Distance to the site's neighbours, maximum gap near the Fermi level and change in volume per atom for point defects in crystals that contain silicon

Listed here are 9 point defects in crystals that contain silicon with their distance to the site's neighbours, maximum gap near the Fermi level and change in volume per atom. All values were calculated with HISS in the unnamed plane-wave code.

| crystal | crystal structure | defect | mean distance to neighbours (Å) | max. gap near the Fermi level (eV) | change in volume (%) |
|---|---|---|---|---|---|
| WSi2 | P6_222 | 16.7% Sn | 2.703 | 0.26 | 7.74 |
| BaSi2 | Pnma | Mn-doped, cell of 24 atoms | 2.610 | 0.68 | 0.25 |
| Si | Cmcm | Mo-doped, cell of 36 atoms | 2.457 | 0.99 | 1.31 |
| Ag2SiTe3 | Cmc2_1 | Au-doped, cell of 36 atoms | 2.749 | 1.60 | -0.43 |
| CdSiP2 | I-42d | Fe-doped, cell of 40 atoms | 2.449 | 2.15 | -0.81 |
| Mg2SiO4 | P-3m1 | Bi-doped, cell of 42 atoms | 2.065 | 3.00 | 3.74 |
| In2Si2O7 | C2/m | Hg-doped, cell of 33 atoms | 2.274 | 3.44 | 1.01 |
| HfSiO4 | I4_1/amd | 25% V | 2.105 | 4.26 | -2.99 |
| SiO2 | I-42d | Se-doped, cell of 24 atoms | 2.225 | 6.18 | 2.48 |

At 6.18 eV, the maximum gap near the Fermi level of Se-doped SiO2 is the largest in the table, while WSi2 with 16.7% Sn has the smallest, 0.26 eV. Across the table, maximum gap near the Fermi level and distance to the site's neighbours tend to move in opposite directions: where the maximum gap near the Fermi level is larger, the distance to the site's neighbours is mostly smaller. Compared with Mn-doped BaSi2, Au-doped Ag2SiTe3 has the larger maximum gap near the Fermi level (1.60 eV against 0.68 eV), but its distance to the site's neighbours, 2.749 Å, is larger than the 2.610 Å of Mn-doped BaSi2.